# Crystals that contain barium: band gaps

The table lists the band gaps of 9 crystals that contain barium, calculated with PBE in GPAW 26.7.0. Before these calculations, r2SCAN relaxes the crystal structures. We obtain the mean atomic mass from the formula, not from the calculations.

| crystal | band gap (eV) | mean atomic mass (u) |
|---|---|---|
| Ba2TiNbO6 (P4/mmm) | 0.000 | 51.1 |
| BaTiAl2O6 (P4/mmm) | 0.420 | 33.5 |
| Ba2SrSn3O9 (P-3m1) | 1.022 | 57.5 |
| Ba3SrTi2O8 (Amm2) | 1.908 | 51.7 |
| Ba2TiSnO6 (P4/mmm) | 2.492 | 53.7 |
| Ba3HfTi2O9 (Amm2) | 2.583 | 55.3 |
| Ba3SrZr2O8 (Amm2) | 3.175 | 57.9 |
| BaSrZrHfO6 (F-43m) | 3.455 | 59.1 |
| Ba3SrHf2O8 (Amm2) | 3.644 | 70.3 |

The band gap peaks at 3.644 eV for Ba3SrHf2O8 and bottoms out at 0.000 eV for Ba2TiNbO6. In most pairs of crystals, the one with the higher mean atomic mass also has the larger band gap. Ba2SrSn3O9 breaks the pattern relative to Ba2TiSnO6. Its mean atomic mass is higher (57.5 u against 53.7 u), and still its band gap is smaller (1.022 eV against 2.492 eV). Crystals that contain hafnium (3 of them) reach a mean band gap of 3.227 eV, against 1.503 eV for the rest. The series Ba3SrTi2O8 1.908 eV, Ba3SrZr2O8 3.175 eV, Ba3SrHf2O8 3.644 eV replaces one element by the next heavier member of its group, and the band gap increases each time. Ba2TiNbO6 and Ba3SrTi2O8 match closely in mean atomic mass, 51.1 u against 51.7 u, but not in band gap, 0.000 eV against 1.908 eV.

Compared with measurement, PBE usually underestimates band gaps.